For 8 crystals that contain cobalt, the bulk modulus and Young's modulus were calculated with SevenNet-0 using SevenNet and are given below.

```
crystal	bulk modulus (GPa)	Young's modulus (GPa)
TaCo2Ag (P4/mmm)	169.6	117.3
Co6Ni5Ru3 (P3m1)	219.6	153.0
NbCo3Rh3W (P-4m2)	211.8	138.6
Fe2CoNiPt3Rh (Pm)	189.9	156.7
Ta4CoNi (P4/mmm)	176.2	57.9
LiSc2Co (Heusler)	69.7	45.6
TaCo6Mo (P4/mmm)	241.4	182.5
CoNi2Rh3 (R32)	205.9	186.2
```

As a rule, crystals whose bulk modulus is higher also have a higher Young's modulus. An exception is formed by Co6Ni5Ru3 and CoNi2Rh3: Co6Ni5Ru3 has the higher bulk modulus (219.6 GPa against 205.9 GPa), yet its Young's modulus is lower (153.0 GPa against 186.2 GPa). A further exception is formed by NbCo3Rh3W and Fe2CoNiPt3Rh: NbCo3Rh3W has the higher bulk modulus of the two (211.8 GPa against 189.9 GPa), yet its Young's modulus is lower than that of Fe2CoNiPt3Rh (138.6 GPa against 156.7 GPa).